**Lattice parameter c, volume per atom and density for crystals of space group P-4m2 that contain nitrogen**

For 9 crystals of space group P-4m2 that contain nitrogen, the table shows lattice parameter c, volume per atom and density. These are results of r2SCAN+rVV10 calculations run in VASP 6.6.1.

```
crystal  c (Å)  volume per atom (Å³)  density (g/cm³)
In2AsN    5.51                21.152             6.25
Cu2NF     5.55                11.449             5.81
In2PN     5.40                20.066             5.68
Ga2PN     4.94                15.365             4.98
B2AsN     4.27                 9.537             4.81
GaAlN2    4.42                10.860             4.77
ScAlN2    4.65                12.346             3.36
B2PN      4.13                 8.679             3.19
Al2PN     4.87                14.696             2.79
```

In2AsN has the highest density in the table, at 6.25 g/cm³, and Al2PN the lowest, at 2.79 g/cm³. On the whole, the density is higher where the lattice parameter c is larger. Al2PN and B2AsN are an exception. The lattice parameter c of Al2PN, 4.87 Å, exceeds that of B2AsN, 4.27 Å, yet the density of Al2PN is lower: 2.79 g/cm³ against 4.81 g/cm³.